For 17 crystals of three elements, the heat capacity at 300 K and minimum direct gap were calculated with r2SCAN. The calculations were performed with VASP 6.6.1, and the results are collected in the table.

\begin{tabular}{lrrr}
\hline
crystal & structure & isobaric heat capacity at 300 K (J/(K·mol of atoms)) & minimum direct gap (eV) \\
\hline
PtSnO4 & P2/m & 18.1 & 0.49 \\
TlAgS & Pnma & 24.6 & 0.63 \\
K2NiCl4 & P4/mmm & 24.4 & 0.95 \\
IrSbTe & P2\_13 & 24.0 & 1.34 \\
IrSbSe & P2\_13 & 23.7 & 1.67 \\
K2PdCl4 & P4/mmm & 24.8 & 1.78 \\
Al3AsP2 & Imm2 & 21.0 & 1.92 \\
K2PtCl4 & P4/mmm & 24.7 & 2.13 \\
Mg2TeSe & P-4m2 & 23.3 & 2.53 \\
Be2TeSe & I-42d & 20.5 & 2.62 \\
Mg4Te3Se & P-43m & 23.4 & 2.72 \\
NbGaO4 & P2/c & 18.5 & 3.70 \\
NbInO4 & P2/c & 19.0 & 3.87 \\
GaBN2 & P-4m2 & 14.0 & 3.94 \\
Si3SnO8 & Cmmm & 15.4 & 4.30 \\
Si3GeO8 & Cmmm & 14.5 & 4.83 \\
Si3GeO8 & Pmmm & 14.6 & 4.87 \\
\hline
\end{tabular}

- The heat capacities at 300 K and minimum direct gaps in the table are broadly anticorrelated: crystals with a higher heat capacity at 300 K mostly show a smaller minimum direct gap.
- This trend is not followed by K2PtCl4 and PtSnO4. For K2PtCl4, the heat capacity at 300 K is 24.7 J/(K·mol of atoms) and the minimum direct gap is 2.13 eV, while for PtSnO4 they are 18.1 J/(K·mol of atoms) and 0.49 eV. Thus the heat capacity at 300 K of K2PtCl4 is higher, but its minimum direct gap is larger.
- With 24.8 J/(K·mol of atoms), K2PdCl4 has the highest heat capacity at 300 K of all crystals in the table, whereas the heat capacity at 300 K of GaBN2 is lowest, at 14.0 J/(K·mol of atoms).
- Descending the group in the series K2NiCl4 24.4 J/(K·mol of atoms), K2PdCl4 24.8 J/(K·mol of atoms), K2PtCl4 24.7 J/(K·mol of atoms) does not change the heat capacity at 300 K in a consistent direction.
- Among the crystals in the table, 3 contain silicon. Their mean heat capacity at 300 K is 14.8 J/(K·mol of atoms), while that of the others is 21.7 J/(K·mol of atoms).